Minimum direct gaps of crystals of four elements

The table below collects the minimum direct gaps for 9 crystals of four elements, computed with PBEsol0 in VASP. For the structures, we used ones already relaxed with PBEsol, a separate method from the one used here. As for the mean atomic mass, that's read straight off the formula rather than computed.

```
crystal	structure	mean atomic mass (u)	minimum direct gap (eV)
In3SbAsP	Imm2	95	1.00
Cs2PbI3Cl3	R3m	107	1.07
Ga5SbAs2P2	I-4m2	68	1.93
Cs2SnI3Cl3	R3m	97	2.36
TaVCdO6	P-1	49	4.48
Y2ScBiO6	R3	53	4.87
YGa2InO6	R3	44	4.99
Zr2HfTiO8	C222	45	5.31
NaMgHBr2	Pmmm	42	5.71
```

If we look down the minimum direct gap column, NaMgHBr2 has the largest minimum direct gap, 5.71 eV, while In3SbAsP has the smallest minimum direct gap, 1.00 eV. There's a trend here: go to a larger minimum direct gap and the mean atomic mass tends to be lower.

Take Cs2PbI3Cl3 and In3SbAsP, though. The minimum direct gap of Cs2PbI3Cl3 is larger, 1.07 eV to 1.00 eV, but its mean atomic mass, at 107 u, is higher than the 95 u of In3SbAsP. On average, the 4 crystals that contain oxygen come to a minimum direct gap of 4.91 eV, while the remaining crystals average 2.41 eV.